# Table of outward shift of the neighbours, maximum gap near the Fermi level, defect formation energy and maximum atomic spin moment for point defects in crystals that contain aluminium

The table lists the outward shift of the neighbours, maximum gap near the Fermi level, defect formation energy and maximum atomic spin moment of 12 point defects in crystals that contain aluminium, calculated with r2SCAN in VASP 6.6.1.

```json
[
  {"crystal": "Al2AsP", "crystal structure": "R3m", "defect": "P vacancy, cell of 27 atoms", "mean outward shift of neighbours (Å)": -0.15, "max. gap near the Fermi level (eV)": 1.2, "defect formation energy (eV)": 4.885, "max. spin moment of an atom (μB)": 0.06},
  {"crystal": "AlP", "crystal structure": "Pa-3", "defect": "P vacancy, cell of 31 atoms", "mean outward shift of neighbours (Å)": -0.10, "max. gap near the Fermi level (eV)": 0.8, "defect formation energy (eV)": 2.550, "max. spin moment of an atom (μB)": 0.06},
  {"crystal": "AlGa4InP6", "crystal structure": "P3m1", "defect": "Ga vacancy (site 2 of 4), cell of 35 atoms", "mean outward shift of neighbours (Å)": -0.06, "max. gap near the Fermi level (eV)": 1.2, "defect formation energy (eV)": 4.751, "max. spin moment of an atom (μB)": 0.32},
  {"crystal": "Al3SbAs2", "crystal structure": "I-4m2", "defect": "Al-on-Sb antisite, cell of 30 atoms", "mean outward shift of neighbours (Å)": -0.06, "max. gap near the Fermi level (eV)": 0.5, "defect formation energy (eV)": 2.664, "max. spin moment of an atom (μB)": 0.16},
  {"crystal": "Al5InN6", "crystal structure": "Cm", "defect": "N vacancy (site 6 of 6), cell of 35 atoms", "mean outward shift of neighbours (Å)": -0.03, "max. gap near the Fermi level (eV)": 2.2, "defect formation energy (eV)": 5.046, "max. spin moment of an atom (μB)": 0.09},
  {"crystal": "MnAl2O4", "crystal structure": "spinel", "defect": "Mn vacancy, cell of 27 atoms", "mean outward shift of neighbours (Å)": 0.07, "max. gap near the Fermi level (eV)": 2.3, "defect formation energy (eV)": 5.503, "max. spin moment of an atom (μB)": 4.17},
  {"crystal": "K2NaAlF6", "crystal structure": "Fm-3m", "defect": "K vacancy, cell of 39 atoms", "mean outward shift of neighbours (Å)": 0.09, "max. gap near the Fermi level (eV)": 8.3, "defect formation energy (eV)": 7.356, "max. spin moment of an atom (μB)": 0.04},
  {"crystal": "ScAlN2", "crystal structure": "R3m", "defect": "Sc vacancy, cell of 27 atoms", "mean outward shift of neighbours (Å)": 0.10, "max. gap near the Fermi level (eV)": 1.7, "defect formation energy (eV)": 9.314, "max. spin moment of an atom (μB)": 0.56},
  {"crystal": "Al3As2P", "crystal structure": "I-4m2", "defect": "Al-on-As antisite, cell of 30 atoms", "mean outward shift of neighbours (Å)": 0.10, "max. gap near the Fermi level (eV)": 0.5, "defect formation energy (eV)": 4.299, "max. spin moment of an atom (μB)": 0.18},
  {"crystal": "AlInO3", "crystal structure": "R3c", "defect": "In vacancy, cell of 39 atoms", "mean outward shift of neighbours (Å)": 0.13, "max. gap near the Fermi level (eV)": 2.4, "defect formation energy (eV)": 8.589, "max. spin moment of an atom (μB)": 0.61},
  {"crystal": "AlGaB4N6", "crystal structure": "Pm", "defect": "B vacancy (site 3 of 4), cell of 23 atoms", "mean outward shift of neighbours (Å)": 0.17, "max. gap near the Fermi level (eV)": 1.6, "defect formation energy (eV)": 7.250, "max. spin moment of an atom (μB)": 0.51},
  {"crystal": "ScAl2BiO6", "crystal structure": "R3", "defect": "Sc vacancy, cell of 39 atoms", "mean outward shift of neighbours (Å)": 0.23, "max. gap near the Fermi level (eV)": 3.2, "defect formation energy (eV)": 11.355, "max. spin moment of an atom (μB)": 0.23}
]
```

The largest outward shift of the neighbours in the table is found for the Sc vacancy in ScAl2BiO6 (0.23 Å), the smallest for the P vacancy in Al2AsP (−0.15 Å). Crystals with a larger outward shift of the neighbours tend to have a higher defect formation energy as well.

Against this tendency, the defect formation energy of the Al-on-As antisite in Al3As2P (4.299 eV) is lower than that of the N vacancy in Al5InN6 (5.046 eV), even though the outward shift of the neighbours of the Al-on-As antisite in Al3As2P (0.10 Å) is larger than that of the N vacancy in Al5InN6 (−0.03 Å). The 4 crystals that contain phosphorus have a mean outward shift of the neighbours of −0.05 Å, the remaining ones a mean of 0.09 Å.

Defects are modelled as neutral. The atoms added or removed are exchanged with the pure elements in the energies given.